Table of Fermi velocity and density of states near the Fermi level for elemental crystals

Here you will find 13 elemental crystals, each with its Fermi velocity and density of states near the Fermi level as calculated in FLEUR at the PBEsol+SOC level. All calculations start from structures that had already been relaxed with PBEsol.

| crystal | mean Fermi velocity (×10⁵ m/s) | DOS within 0.2 eV of the Fermi level (states/eV per atom) |
|---|---|---|
| Al (fcc) | 15.0 | 0.4 |
| Sn (fcc) | 14.9 | 0.5 |
| Sb (fcc) | 13.8 | 0.7 |
| Pb (fcc) | 13.5 | 0.5 |
| Au (P6_3/mmc) | 12.4 | 0.3 |
| W (bcc) | 8.0 | 0.4 |
| Li (fcc) | 7.9 | 0.5 |
| Rh (fcc) | 6.1 | 1.3 |
| Zr (bcc) | 4.3 | 1.7 |
| Pt (fcc) | 4.1 | 1.6 |
| Hf (bcc) | 4.0 | 1.8 |
| Lu (hcp) | 3.0 | 1.6 |
| Pd (fcc) | 2.9 | 2.1 |

The density of states near the Fermi level mostly falls as the Fermi velocity rises. Sn does not fit this tendency. Its Fermi velocity is higher than that of Au (14.9 ×10⁵ m/s against 12.4 ×10⁵ m/s), yet its density of states near the Fermi level is higher (0.5 states/eV per atom against 0.3 states/eV per atom).

Likewise, Sb does not follow the pattern relative to W. Its Fermi velocity is higher (13.8 ×10⁵ m/s, compared with 8.0 ×10⁵ m/s for W), and yet its density of states near the Fermi level of 0.7 states/eV per atom is higher than the value of 0.4 states/eV per atom for W. Of all the crystals listed, Pd comes out with the highest density of states near the Fermi level (2.1 states/eV per atom), while Au has the lowest (0.3 states/eV per atom).